The minimum direct gap, electron affinity and ionisation energy given here for 8 films with (11-20) faces are calculated values, obtained with revTPSS in VASP 6.6.1. Before the present calculations, all structures had been relaxed using PBEsol.

\begin{tabular}{lrrrrr}
\hline
crystal & crystal structure & film & minimum direct gap (eV) & electron affinity (eV) & ionisation energy (eV) \\
\hline
Zn2SeS(11-20) & P3m1 & 7.8 Å & 2.7 & 3.36 & 6.05 \\
KMgAs(11-20) & P6\_3mc & 6.7 Å & 1.0 & 2.84 & 3.79 \\
SnPbSe2(11-20) & R-3m & 8.5 Å & 0.9 & 3.68 & 4.54 \\
Zn2TeS(11-20) & R3m & 4.0 Å & 2.9 & 2.86 & 5.75 \\
AlBP2(11-20) & R3m & 5.3 Å & 0.9 & 3.92 & 4.55 \\
Y2O3(11-20) & P-3m1 & 7.3 Å & 3.1 & 1.34 & 4.28 \\
PbS(11-20) & NiAs type & 12.2 Å & 0.8 & 3.62 & 4.28 \\
Pb2TeSe(11-20) & R-3m & 4.4 Å & 1.5 & 3.35 & 4.76 \\
\hline
\end{tabular}

A larger minimum direct gap is in general accompanied by a smaller electron affinity. The tendency is not followed by Zn2SeS(11-20) and KMgAs(11-20). Although the minimum direct gap of Zn2SeS(11-20) is larger (2.7 eV against 1.0 eV), its electron affinity is larger than that of KMgAs(11-20) (3.36 eV against 2.84 eV). Averaged over the 3 crystals that contain lead, the minimum direct gap is 1.1 eV, compared with 2.1 eV for the rest of the table. The minimum direct gap ranges from 0.8 eV for PbS(11-20) to 3.1 eV for Y2O3(11-20).